### Surface energy and mean nearest-neighbour distance of films with (0001) faces

Below are the surface energy and mean nearest-neighbour distance of 14 films with (0001) faces. They were calculated with Quantum ESPRESSO, using PBE.

```
crystal,crystal structure,film,surface energy (J/m²),mean nearest-neighbour distance (Å)
Ge3N4(0001),P6_3/m,6.2 Å,1.9,1.7975
Rh2O3(0001),R-3c,4.7 Å,1.2,1.9549
Y2O3(0001),P-3m1,17.7 Å,0.7,2.2830
TiNi3(0001),P6_3/mmc,6.2 Å,2.2,2.5023
NbMo2(0001),CdI2 type,8.4 Å,3.1,2.6118
TiW4(0001),R-3m,13.8 Å,3.3,2.6491
Pd(0001),P6_3/mmc,11.3 Å,1.3,2.7877
Te(0001),P3_121,9.9 Å,0.4,2.8332
Ag(0001),P6_3/mmc,4.8 Å,0.7,2.9138
Ag2Au(0001),CdI2 type,7.2 Å,0.9,2.9301
Na3Sb(0001),P6_3/mmc,4.8 Å,0.3,3.0706
In(0001),P6_3/mmc,8.3 Å,0.3,3.3546
Pb(0001),hcp,14.6 Å,0.3,3.4638
La(0001),P6_3/mmc,6.1 Å,0.7,3.5577
```

A larger mean nearest-neighbour distance generally went together with a lower surface energy. Against this tendency, the surface energy of TiW4(0001) (3.3 J/m²) was higher than that of Rh2O3(0001) (1.2 J/m²), even though its mean nearest-neighbour distance was larger (2.6491 Å against 1.9549 Å).